## Table of change in volume per atom and distance to the site's neighbours for mercury-doped crystals

This table holds calculated values of the change in volume per atom and distance to the site's neighbours for 8 mercury-doped crystals. All calculations used PBE and were run in GPAW 26.7.0.

```
crystal     crystal structure                      defect  change in volume (%)  mean distance to neighbours (Å)
Al3Sb2As                 P3m1  Hg-doped, cell of 24 atoms                   1.1                           2.7556
AlInSbAs                 Pmm2  Hg-doped, cell of 32 atoms                  -0.2                           2.7509
Cu3Au              Cu3Au type  Hg-doped, cell of 32 atoms                   0.7                           2.7166
AlIn2As3                I-4m2  Hg-doped, cell of 30 atoms                   1.5                           2.6863
GaInCu2Se4                I-4  Hg-doped, cell of 32 atoms                   1.3                           2.6760
GaIn3As4                  R3m  Hg-doped, cell of 32 atoms                  -0.1                           2.6510
AlAs              zinc blende  Hg-doped, cell of 54 atoms                   0.8                           2.6343
GaAs              zinc blende  Hg-doped, cell of 32 atoms                   1.2                           2.6214
```

- Of all entries, Hg-doped AlIn2As3 has the largest change in volume per atom (1.5 %), while Hg-doped AlInSbAs has the smallest (-0.2 %).
- Sorting by the distance to the site's neighbours does not put the change in volume per atom in any recognisable order here.
- The distance to the site's neighbours barely separates Hg-doped Al3Sb2As and Hg-doped AlInSbAs, at 2.7556 Å and 2.7509 Å. The change in volume per atom does: 1.1 % against -0.2 %.